This table contains 11 point defects in crystals that contain silicon together with their defect formation energy and gap between filled and empty levels, each calculated with PBEsol as implemented in VASP.

```
crystal   crystal structure                                                      defect  defect formation energy (eV)  gap between filled and empty levels (eV)
Si3Ge3N8                 Pm                  Ge vacancy (site 3 of 3), cell of 27 atoms                         9.282                                       0.0
Si5PbC6                  Cm                  Si vacancy (site 4 of 5), cell of 23 atoms                         5.604                                       0.1
Si3Ge4Sn               Pmm2                 Ge vacancy (next to 4 Si), cell of 31 atoms                         3.625                                       0.0
Si5Ge                  Imm2                 Si vacancy (next to 4 Si), cell of 29 atoms                         3.568                                       0.0
Si3N4                P6_3/m                            H interstitial, cell of 29 atoms                         3.557                                       0.0
Si7Ge                    Cm                  Si vacancy (site 3 of 7), cell of 31 atoms                         3.063                                       0.0
Si7Ge5                   Cm                  Ge vacancy (site 5 of 5), cell of 35 atoms                         2.806                                       0.0
Si5Ge6Sn               Pmm2                  Si vacancy (site 3 of 3), cell of 23 atoms                         2.547                                       0.0
Co2SiGe                P2_1  Co vacancy (next to 6 Co, 3 Ge and 4 Si), cell of 31 atoms                         1.305                                       0.0
Si3Ge2Sn               Imm2                            H interstitial, cell of 31 atoms                         1.275                                       0.0
Si2Ge                    Cm           Ge-on-Si antisite (site 3 of 5), cell of 36 atoms                         0.033                                       0.4
```

The defect formation energy and the gap between filled and empty levels show no systematic relation here. Among the listed crystals, the defect formation energy is highest for the Ge vacancy in Si3Ge3N8 (9.282 eV) and lowest for the Ge-on-Si antisite in Si2Ge (0.033 eV).

The defects are treated as neutral. Defect energies are given with respect to exchange of atoms with the pure elements.